For 18 crystals that contain carbon I ran PBE calculations in VASP 6.6.1 to get the density of states near the Fermi level, volume per atom and density. The values are in the table. The mean atomic mass is fixed by the formula, so it is not part of the calculated results.

```
crystal            mean atomic mass (u)  DOS within 0.2 eV of the Fermi level (states/eV per atom)  volume per atom (Å³)  density (g/cm³)
K2Ge2CS (P3m1)                     44.6                                                       0.71                  21.6            3.426
SrAu4TeC (R3m)                    145.0                                                       0.64                  21.9           11.001
TaC (P-62m)                        96.5                                                       0.64                  12.2           13.085
NbV4C5 (I4/mmm)                    35.7                                                       0.56                   9.5            6.212
V2WC3 (I4/mmm)                     53.6                                                       0.52                   9.6            9.284
Ti4ZnGeC2 (P-6m2)                  44.2                                                       0.49                  13.7            5.359
NbSiC2 (R3m)                       36.3                                                       0.46                  12.4            4.855
Nb2W2C3N (Fmm2)                    75.4                                                       0.38                  10.9           11.478
TaMo2CN2 (Amm2)                    68.8                                                       0.37                  10.5           10.854
TaSi2C3 (Imm2)                     45.5                                                       0.37                  11.7            6.455
NbW2CN2 (Pm)                       83.4                                                       0.36                  11.3           12.261
Hf2NbMoC4 (R3m)                    74.2                                                       0.32                  11.6           10.601
ZrNbC2 (P4/mmm)                    52.0                                                       0.32                  12.1            7.148
GaBC (P-6m2)                       30.8                                                       0.27                  11.0            4.671
Ag6TeC (P-6m2)                     98.4                                                       0.27                  19.8            8.265
Ta2C (CdI2 type)                  124.6                                                       0.24                  14.0           14.807
Ge2Sn5C3 (P3m1)                    77.5                                                       0.22                  21.3            6.035
Si3C2 (Imm2)                       21.7                                                       0.14                  12.3            2.931
```

The density runs from 2.931 g/cm³ for Si3C2 up to 14.807 g/cm³ for Ta2C. The mean atomic mass and the density tend to rise together in this table, although a few rows break the pattern. I note Ag6TeC as an exception. Against Nb2W2C3N, it has the higher mean atomic mass (98.4 u against 75.4 u), while its density is lower (8.265 g/cm³ against 11.478 g/cm³). For Ag6TeC the volume per atom is 19.8 Å³, against 10.9 Å³ for Nb2W2C3N. This is why Ag6TeC is less dense, even with its heavier atoms. For TaC and Ag6TeC the mean atomic mass is almost the same (96.5 u, 98.4 u). The density is not: 13.085 g/cm³ for TaC, 8.265 g/cm³ for Ag6TeC. Mean density: 4.747 g/cm³ over the 3 crystals that contain silicon, 8.966 g/cm³ over all others.